Sheets that contain arsenic: band gap, electron affinity, energy above the bulk and mean nearest-neighbour distance

For 6 sheets that contain arsenic, the band gap, electron affinity, energy above the bulk and mean nearest-neighbour distance were calculated with PBE+D3(BJ) using the unnamed code, and the results are given below.

```
crystal          form  band gap (eV)  electron affinity (eV)  energy above the bulk (J/m²)  mean nearest-neighbour distance (Å)
As2O3        2 layers          3.989                    2.03                           0.3                               1.8118
AsPS3    single layer          2.088                    3.74                           0.3                               2.1696
GeAsSe       2 layers          1.647                    3.93                           0.4                               2.4104
As2Te3       4 layers          0.435                    4.27                           0.6                               2.7446
As2Se3       3 layers          0.688                    4.44                           0.5                               2.5322
CaAsTe3  single layer          0.808                    4.70                           0.3                               2.6976
```

The electron affinity of CaAsTe3, 4.70 eV, is the largest value in the table, and that of As2O3, 2.03 eV, is the smallest. The mean nearest-neighbour distance and the electron affinity tend to rise together: a larger mean nearest-neighbour distance usually goes with a larger electron affinity. An exception is As2Te3, whose mean nearest-neighbour distance of 2.7446 Å is larger than that of As2Se3 (2.5322 Å), while its electron affinity, 4.27 eV, is smaller than that of As2Se3, 4.44 eV.